I calculated maximum zone-centre phonon frequency without LO shift and density for 8 crystals of space group C2 with PET-OMat-S, using UPET 0.3.1. The results are collected in the table below.

\begin{tabular}{lrr}
\hline
crystal & max. phonon at Γ, no LO shift (cm⁻¹) & density (g/cm³) \\
\hline
TaAlAs & 383.3 & 9.5 \\
TaCrP8 & 496.8 & 5.0 \\
Ta3SiGe5 & 343.1 & 10.7 \\
Zr2HfO6 & 928.8 & 3.3 \\
MnCrP8 & 512.9 & 4.0 \\
V2MnCuS7 & 416.1 & 3.3 \\
Ga2Cu2Te3S & 277.4 & 5.5 \\
Cu3Pt7 & 196.2 & 17.6 \\
\hline
\end{tabular}

Crystals with a higher density mostly have a lower maximum zone-centre phonon frequency without LO shift. This does not hold for MnCrP8 and V2MnCuS7. Although MnCrP8 has the higher density (4.0 g/cm³ against 3.3 g/cm³), its maximum zone-centre phonon frequency without LO shift of 512.9 cm⁻¹ is higher than that of V2MnCuS7, 416.1 cm⁻¹.